For 8 crystals that contain cadmium, we calculated the band gaps with HSE06@PBE in GPAW 26.7.0, and the results are listed in the table. The crystal structures were relaxed beforehand with a different method, PBE. The mean atomic mass follows from the formula of each crystal and was not calculated. It is worth remembering that these calculations do not settle whether the crystals can be made. Several of them may exist only on paper.

```
crystal      structure  band gap (eV)  mean atomic mass (u)
Mg3Cd5Te8         Amm2          1.857                103.49
Cd2BiAsS6        P-31c          0.844                 70.11
Be4CdTe4S         Imm2          2.853                 69.09
CdZnS2             R3m          2.212                 60.48
Rb3KCd4Cl12      Im-3m          2.992                 58.53
Mg5CdO6           C2/m          4.424                 27.49
ZnCd2Te3        P6_3mc          1.294                112.17
K2CdSe2O6         R-3m          5.058                 40.41
```

If we sort the table by band gap, K2CdSe2O6 comes out on top with 5.058 eV and Cd2BiAsS6 at the bottom with 0.844 eV. In most cases, going to a crystal with a higher mean atomic mass brings a smaller band gap. The tendency does not hold everywhere. Take Mg3Cd5Te8 and Cd2BiAsS6: Mg3Cd5Te8 has the higher mean atomic mass, 103.49 u against 70.11 u, but its band gap of 1.857 eV is larger than the 0.844 eV of Cd2BiAsS6. With 70.11 u and 69.09 u, Cd2BiAsS6 and Be4CdTe4S are almost equal in mean atomic mass, yet the band gap is 0.844 eV for Cd2BiAsS6 and 2.853 eV for Be4CdTe4S.